Calculated band gaps are tabulated for 7 crystals that contain boron. Calculations were done with PBEsol+D3(BJ) in GPAW. A separate PBE relaxation preceded these calculations. No calculation was needed for the mean atomic mass, which follows directly from the formula. With PBEsol+D3(BJ), calculated band gaps usually fall below measured values.

```
crystal         structure  band gap (eV)  mean atomic mass (u)
B4Sb2AsP               Pm          0.455                    49
Ba3Mg2HgB3O9F3         R3          2.714                    43
Ba3Mg2CdB3O9F3         R3          3.405                    38
Ga4B3P7                Cm          0.560                    38
Ba3Mg2ZnB3O9F3         R3          3.831                    36
BSbO3              P2_1/m          3.508                    36
Al2BN3             Cmc2_1          4.529                    18
```

A tendency is seen: as the band gap rises, the mean atomic mass mostly falls. Compare Ba3Mg2HgB3O9F3 (band gap 2.714 eV, mean atomic mass 43 u) with Ga4B3P7 (band gap 0.560 eV, mean atomic mass 38 u). Ba3Mg2HgB3O9F3 has the larger band gap, yet the higher mean atomic mass.

The 4 crystals that contain oxygen have a mean band gap of 3.365 eV, the others a mean of 1.848 eV. Going down a group in the series Ba3Mg2ZnB3O9F3 3.831 eV, Ba3Mg2CdB3O9F3 3.405 eV, Ba3Mg2HgB3O9F3 2.714 eV, the band gap goes down at every step.